# Crystals that contain sodium, calculated mean nearest-neighbour distance and density

Calculations with PET-OMat-S in UPET gave the mean nearest-neighbour distance and density shown here. The set covers 14 crystals that contain sodium. Mean atomic mass comes from the formula, not from the calculations.

| crystal | structure | mean nearest-neighbour distance (Å) | mean atomic mass (u) | density (g/cm³) |
|---|---|---|---|---|
| NaAu | CsCl type | 3.06 | 109.98 | 8.318 |
| NaMgSb | P4/nmm | 3.01 | 56.35 | 3.347 |
| K3Na3Li6As4 | Cm | 2.73 | 32.97 | 1.992 |
| Na4ClF3 | Pm-3m | 2.52 | 23.05 | 2.382 |
| NaLiIn2Te2 | P-3m1 | 3.25 | 85.80 | 4.791 |
| K3NaCrCl6 | R-3m | 2.73 | 36.82 | 2.033 |
| NaMoO3 | R-3c | 2.06 | 33.39 | 4.710 |
| Na2LiS3 | Amm2 | 2.47 | 24.85 | 1.960 |
| NaHO | R3m | 1.41 | 13.33 | 2.099 |
| NaLiBrCl | R3m | 2.74 | 36.32 | 2.736 |
| NaSc3HgSb4 | P-43m | 2.91 | 93.94 | 4.582 |
| NaSb | P2_1/c | 3.08 | 72.38 | 3.926 |
| Na3As | Fm-3m | 3.11 | 35.97 | 2.577 |
| Na2Li4HgPb | P4/mmm | 3.02 | 60.19 | 4.684 |

A higher mean atomic mass usually goes with a larger mean nearest-neighbour distance in this table. Not all pairs follow the trend. NaSc3HgSb4 has a higher mean atomic mass than Na3As (93.94 u vs. 35.97 u). Its mean nearest-neighbour distance is smaller, though: 2.91 Å vs. 3.11 Å. The mean nearest-neighbour distance is largest for NaLiIn2Te2 and smallest for NaHO. The two values are 3.25 Å and 1.41 Å.